Below are calculated work function and density of states near the Fermi level for 6 films with (110) faces that contain palladium. The calculations used LDA and ran in SIESTA. The crystal structures were relaxed beforehand with a different method, PBE.

| crystal | crystal structure | film | work function (eV) | DOS within 0.2 eV of the Fermi level (states/eV per atom) |
|---|---|---|---|---|
| Zn2AuPd(110) | Heusler | 6.6 Å | 4.73 | 0.356 |
| CoPdSiGe(110) | P4mm | 9.3 Å | 4.94 | 0.654 |
| ScZnAlPd(110) | F-43m | 4.5 Å | 3.66 | 0.656 |
| AuPd(110) | CsCl type | 13.7 Å | 5.55 | 0.736 |
| Fe2CoPd(110) | P4/mmm | 5.8 Å | 4.84 | 0.766 |
| Ti2Pd(110) | I4/mmm | 6.6 Å | 3.88 | 1.771 |

Does the density of states near the Fermi level follow the work function here? Not in any clear way. At the top for density of states near the Fermi level stands Ti2Pd(110), with 1.771 states/eV per atom. At the bottom stands Zn2AuPd(110), with 0.356 states/eV per atom.